**Elastic constant C11 and elastic constant C33 of crystals of three elements: calculated values**

The table lists the elastic constant C11 and elastic constant C33 of 12 crystals of three elements, calculated with PBE in CP2K 2026.2. The mean atomic mass is given for reference. It comes from the formula, not from the calculations.

| crystal | C11 (GPa) | C33 (GPa) | mean atomic mass (u) |
|---|---|---|---|
| Li2PdH4 (I4/mmm) | 82.8 | 65.5 | 17.76 |
| AlPO4 (I-4) | 66.3 | 62.4 | 20.33 |
| ScPS4 (I-4) | 24.7 | 13.2 | 34.03 |
| YScN2 (P3m1) | 181.6 | 166.5 | 40.47 |
| NbCuO3 (R-3c) | 313.4 | 258.6 | 40.89 |
| Co2NCl (P-4m2) | 201.1 | 222.6 | 41.83 |
| LiInS (P4/mmm) | 61.8 | 123.2 | 51.27 |
| ZrCdN2 (R-3m) | 352.8 | 257.0 | 57.91 |
| Al2SbAs (R3m) | 104.4 | 114.3 | 62.66 |
| HgAsSe2 (R-3m) | 79.6 | 65.1 | 108.36 |
| SnPb3S4 (P4/mmm) | 89.9 | 121.9 | 108.57 |
| GaIn2Sb3 (P3m1) | 69.9 | 77.3 | 110.77 |

The elastic constant C11 ranges from 24.7 GPa for ScPS4 to 352.8 GPa for ZrCdN2. Crystals with a higher elastic constant C33 mostly have a higher elastic constant C11 as well. One exception is LiInS against Li2PdH4: LiInS has the higher elastic constant C33 (123.2 GPa against 65.5 GPa), yet its elastic constant C11 is lower (61.8 GPa against 82.8 GPa). The 3 crystals that contain nitrogen have a mean elastic constant C11 of 245.2 GPa. The others average 99.2 GPa.